## Electron affinity, ionisation energy and band gap of films with (11-20) faces from calculation

In a series of VASP calculations with HSE03, the electron affinity, ionisation energy and band gap were determined for 10 films with (11-20) faces, and the table summarizes the outcome. As a preliminary step, the crystal structures had been relaxed with r2SCAN, and these structures were then used unchanged.

```
crystal            crystal structure    film  electron affinity (eV)  ionisation energy (eV)  band gap (eV)
ScGaN2(11-20)                   P3m1   6.7 Å                   2.169                     4.9           2.74
Ge4SnTe4Se(11-20)                R3m   8.4 Å                   4.010                     5.0           1.00
Ga5Sb2As2P(11-20)                R3m   6.2 Å                   4.592                     5.2           0.63
Hg2TeSe(11-20)                   R3m   6.9 Å                   4.280                     5.5           1.17
Cd2PCl(11-20)                   P3m1   8.6 Å                   4.144                     5.6           1.46
ZnHgTeSe(11-20)                 P3m1  12.9 Å                   4.435                     5.7           1.26
Al3GaInP5(11-20)                 R3m   5.9 Å                   4.837                     5.9           1.04
AlGaIn3P5(11-20)                 R3m   4.0 Å                   3.464                     5.9           2.47
CdHgSeS(11-20)                   R3m   6.4 Å                   4.247                     6.0           1.78
AlGaPN(11-20)                   P3m1   3.5 Å                   2.847                     6.1           3.23
```

The band gap and the electron affinity broadly move in opposite directions, so that crystals whose band gap is larger usually have a smaller electron affinity. Not all crystals follow the trend, as ZnHgTeSe(11-20) and Ge4SnTe4Se(11-20) show. The band gap is larger for ZnHgTeSe(11-20) (1.26 eV versus 1.00 eV), but the electron affinity of ZnHgTeSe(11-20), 4.435 eV, is larger than that of Ge4SnTe4Se(11-20), 4.010 eV.